In this example, UPET and PET-OMAD-S were used to calculate the bulk modulus and minimum optical phonon frequency for 11 crystals of space group P-6, and the results are collected in the table below.

<table>
<tr><th>crystal</th><th>bulk modulus (GPa)</th><th>min. optical phonon at Γ (cm⁻¹)</th></tr>
<tr><td>Ta2VN3</td><td>292.00</td><td>160.76</td></tr>
<tr><td>TiTaN2</td><td>270.40</td><td>167.22</td></tr>
<tr><td>Pd4SiGe</td><td>175.90</td><td>60.37</td></tr>
<tr><td>Ta2WN3</td><td>319.73</td><td>151.91</td></tr>
<tr><td>Pd6SiGe2</td><td>169.25</td><td>51.39</td></tr>
<tr><td>V3B3N8</td><td>211.48</td><td>132.97</td></tr>
<tr><td>V3Ga3N8</td><td>157.15</td><td>−38.46</td></tr>
<tr><td>Si3Pb3N8</td><td>113.21</td><td>−138.96</td></tr>
<tr><td>Hf3Sn3N8</td><td>117.08</td><td>−219.06</td></tr>
<tr><td>Ir6Si2Ge</td><td>251.09</td><td>−70.10</td></tr>
<tr><td>TaNbC2</td><td>266.48</td><td>109.71</td></tr>
</table>

One trend stands out: when the minimum optical phonon frequency is higher, the bulk modulus is in most cases higher too. Looking closely, TiTaN2 and Ta2WN3 do not fit the pattern. The minimum optical phonon frequency is 167.22 cm⁻¹ for TiTaN2 and 151.91 cm⁻¹ for Ta2WN3, while the bulk modulus is 270.40 GPa for TiTaN2 and 319.73 GPa for Ta2WN3, so the bulk modulus of TiTaN2 is lower. The highest bulk modulus belongs to Ta2WN3, at 319.73 GPa. At the other end sits Si3Pb3N8, whose bulk modulus of 113.21 GPa is the lowest in the table. On average, the bulk modulus is 287.15 GPa for the 4 crystals that contain tantalum and 170.74 GPa for the remaining ones. Whenever a phonon frequency in the table is negative, read it as an imaginary frequency. This means that the structure, as given, is not stable.